## Table of distance to the site's neighbours, maximum gap near the Fermi level and change in volume per atom for point defects in crystals that contain selenium

The table below lists distance to the site's neighbours, maximum gap near the Fermi level and change in volume per atom for 8 point defects in crystals that contain selenium, calculated with PBEsol in VASP 6.6.1.

```
crystal,crystal structure,defect,mean distance to neighbours (Å),max. gap near the Fermi level (eV),change in volume (%)
Zn2SeS,P-4m2,"N-doped, +2% biaxial strain in the (001) plane, cell of 32 atoms",1.9581,1.348,-3.319
Cd2SeS,P3m1,"Zn-doped, cell of 32 atoms",2.4293,0.674,-1.443
Al3CuAs2Se2,P-4m2,"S-doped, cell of 32 atoms",2.4342,0.704,-0.754
TaCu3Se3S,R3m,"Sn-doped, cell of 32 atoms",2.5410,1.263,-0.603
ZnSe,wurtzite,"Sb-doped, +2% biaxial strain in the (0001) plane, cell of 36 atoms",2.5636,0.859,0.788
Zn6TeSe3S2,Pm,"Cl-doped, cell of 24 atoms",2.5816,0.547,1.476
ZnCd3Se4,P-43m,"Hg-doped, cell of 32 atoms",2.6576,0.458,1.601
ZrSe2,Pca2_1,"Hf-doped, cell of 24 atoms",2.7155,0.483,-0.226
```

Broadly, a larger distance to the site's neighbours comes with a smaller maximum gap near the Fermi level in this table, although the pattern is not strict. Compare Sn-doped TaCu3Se3S and Zn-doped Cd2SeS: distance to the site's neighbours 2.5410 Å and 2.4293 Å, maximum gap near the Fermi level 1.263 eV and 0.674 eV. Here the crystal with the larger distance to the site's neighbours has the larger maximum gap near the Fermi level, against the trend. The 4 crystals that contain sulfur have a mean maximum gap near the Fermi level of 0.958 eV, the others one of 0.626 eV. The distance to the site's neighbours hardly separates Sn-doped TaCu3Se3S (2.5410 Å) from Sb-doped ZnSe (2.5636 Å), while the maximum gap near the Fermi level does: 1.263 eV compared with 0.859 eV.